**Crystals of space group Cm that contain tin: Debye temperature, minimum optical phonon frequency and density**

Recorded below are the Debye temperature, minimum optical phonon frequency and density of 9 crystals of space group Cm that contain tin. Every value was calculated with PET-OMAD-S using UPET 0.3.1.

```json
[
  {"crystal": "Tl2CdSnSb4", "elastic Debye temperature (K)": 162.4, "min. optical phonon at Γ (cm⁻¹)": 25.49, "density (g/cm³)": 6.6},
  {"crystal": "Sn9C", "elastic Debye temperature (K)": 183.2, "min. optical phonon at Γ (cm⁻¹)": 27.65, "density (g/cm³)": 6.0},
  {"crystal": "Ge11Sn3", "elastic Debye temperature (K)": 267.1, "min. optical phonon at Γ (cm⁻¹)": 44.53, "density (g/cm³)": 5.4},
  {"crystal": "SiGe3Sn2", "elastic Debye temperature (K)": 265.0, "min. optical phonon at Γ (cm⁻¹)": 38.06, "density (g/cm³)": 5.2},
  {"crystal": "Cu5AuSn4Bi2", "elastic Debye temperature (K)": 214.3, "min. optical phonon at Γ (cm⁻¹)": 35.73, "density (g/cm³)": 9.8},
  {"crystal": "Ga2CdSnSb4", "elastic Debye temperature (K)": 200.8, "min. optical phonon at Γ (cm⁻¹)": 30.59, "density (g/cm³)": 5.7},
  {"crystal": "Ge2SnS3", "elastic Debye temperature (K)": 258.7, "min. optical phonon at Γ (cm⁻¹)": 71.69, "density (g/cm³)": 4.7},
  {"crystal": "In2CdSnSb4", "elastic Debye temperature (K)": 191.1, "min. optical phonon at Γ (cm⁻¹)": 35.23, "density (g/cm³)": 5.7},
  {"crystal": "Si4GeSn", "elastic Debye temperature (K)": 373.8, "min. optical phonon at Γ (cm⁻¹)": 72.90, "density (g/cm³)": 3.7}
]
```

Si4GeSn shows the highest Debye temperature in the table (373.8 K), Tl2CdSnSb4 the lowest (162.4 K). On the whole, the Debye temperature is higher where the minimum optical phonon frequency is higher. The tendency fails for Ge2SnS3 relative to Ge11Sn3: the minimum optical phonon frequency is higher for Ge2SnS3 (71.69 cm⁻¹, as against 44.53 cm⁻¹), whereas the Debye temperature is lower (258.7 K, as against 267.1 K).